### Point defects in crystals that contain magnesium: distance to the site's neighbours and maximum gap near the Fermi level

Here we list 14 point defects in crystals that contain magnesium together with their distance to the site's neighbours and maximum gap near the Fermi level. The values are results of PBEsol calculations that we run in VASP 6.6.1.

```
crystal,crystal structure,defect,mean distance to neighbours (Å),max. gap near the Fermi level (eV)
Mg3ZnTe4,P-43m,"I-doped, cell of 32 atoms",3.0116,1.806
BaMg2Bi2,P-3m1,16.7% Sn,2.8959,0.572
MgCdS2,R-3m,"In-doped, cell of 28 atoms",2.6932,1.107
MgTe,wurtzite,12.5% Be,2.5004,2.260
MgSc2S4,spinel,"Al-doped, cell of 28 atoms",2.4385,1.496
MgIn4CdO8,F-43m,12.5% F,2.3772,0.966
Mg2SO,P4/mmm,"F-doped, +0.5% biaxial strain in the (001) plane, cell of 32 atoms",2.3215,2.724
MgZnO2,R-3m,"Ag-doped, cell of 28 atoms",2.2704,1.300
MgZn2O3,I-4m2,"La-doped, cell of 30 atoms",2.2635,1.367
Mg4ZnO5,C2/m,6.67% F,2.2424,2.937
MgSiN2,Pna2_1,"S-doped, cell of 32 atoms",2.2363,3.294
MgZn5O6,P3m1,"In-doped, cell of 36 atoms",2.0997,0.548
Mg2HfSiO6,R3,"Ga-doped, cell of 40 atoms",2.0194,4.732
MgZnSe2,Cm,25% N,1.9807,0.562
```

Ga-doped Mg2HfSiO6 shows the largest maximum gap near the Fermi level in the table, at 4.732 eV, while In-doped MgZn5O6 has the smallest, at 0.548 eV. Across the table, distance to the site's neighbours and maximum gap near the Fermi level vary without a clear pattern between them. With 2.0194 Å and 1.9807 Å, Ga-doped Mg2HfSiO6 and MgZnSe2 with 25% N hardly differ in distance to the site's neighbours. Their maximum gaps near the Fermi level, 4.732 eV and 0.562 eV, differ clearly.